Crystals of space group P4/mmm that contain oxygen: elastic constant C33 and mean nearest-neighbour distance

The table below lists elastic constant C33 and mean nearest-neighbour distance for 7 crystals of space group P4/mmm that contain oxygen, calculated with SevenNet-l3i5 in SevenNet. Not every crystal here is known to be makeable, since calculations of this kind do not show that. Some exist only on paper.

```
crystal     C33 (GPa)  mean nearest-neighbour distance (Å)
Ca2ZrPbO6       256.1                                2.261
KNaTa2O6        423.2                                2.162
NaYGe2O6        290.1                                2.026
La3TiAl2O9      288.0                                2.067
KLaTa2O6        386.8                                2.188
La2AlFeO6       234.2                                2.067
BaSn2PbO6       262.5                                2.245
```

No clear link between mean nearest-neighbour distance and elastic constant C33 appears in these data. KNaTa2O6 has the highest elastic constant C33, 423.2 GPa, and La2AlFeO6 the lowest, 234.2 GPa.